For 16 crystals of space group R32 that contain oxygen we compute the band gaps with SCAN, using VASP, and collect the results in the table below. Before these calculations, we relax the crystal structures with PBEsol. Unlike the other columns, the mean atomic mass requires no calculation, since the formula determines it.

```
crystal	band gap (eV)	mean atomic mass (u)
LaRu2SbO6	0.000	55.88
RbLiTa2O6	2.738	55.03
KLiTa2O6	2.954	50.39
LaFe2SbO6	0.000	46.84
ZrAl2PbO6	2.506	44.84
LaSc2SbO6	1.267	44.66
LaAl2SbO6	1.996	41.06
LiNb2AgO6	1.585	39.66
BaZrAl2O6	3.528	37.85
SrZrAl2O6	4.002	32.88
LiFe2AgO6	0.000	32.25
AlGaO3	4.806	28.94
SrTiAl2O6	2.158	28.54
CaZrAl2O6	4.252	28.13
VAlO3	0.000	25.18
TiAlO3	0.176	24.57
```

The series CaZrAl2O6 4.252 eV, SrZrAl2O6 4.002 eV, BaZrAl2O6 3.528 eV changes only one element, moving down its group, and the band gap drops at each step. The band gap does not follow the mean atomic mass in any evident way here. The mean band gap is 3.572 eV among the 4 crystals that contain zirconium and 1.473 eV among the others.